We look at the band gaps of 9 crystals with the half-Heusler structure. The numbers are calculated, not measured. The method is PBE, and the program is CP2K 2026.2. Note the difference in origin: the mean atomic mass is set by the formula, while the other values are calculated. Measured band gaps are usually larger than those from PBE.

| crystal | band gap (eV) | mean atomic mass (u) |
|---|---|---|
| TiCoSb | 1.09 | 76.2 |
| MnClF | 2.68 | 36.5 |
| AlInAu | 0.00 | 112.9 |
| HfSeO | 0.95 | 91.2 |
| MgPtSb | 0.00 | 113.7 |
| TiRuTe | 0.77 | 92.2 |
| LaPtBi | 0.00 | 181.0 |
| VPtSi | 0.00 | 91.4 |
| VCoSi | 0.55 | 46.0 |

Crystals with a higher mean atomic mass mostly have a smaller band gap. This is a tendency, not a strict rule. Compare HfSeO with VCoSi. The mean atomic mass of HfSeO is higher, 91.2 u against 46.0 u. But the band gap of HfSeO is larger, 0.95 eV against 0.55 eV. Split the table into two groups. The 3 crystals that contain platinum average 0.00 eV in band gap. The rest average 1.01 eV.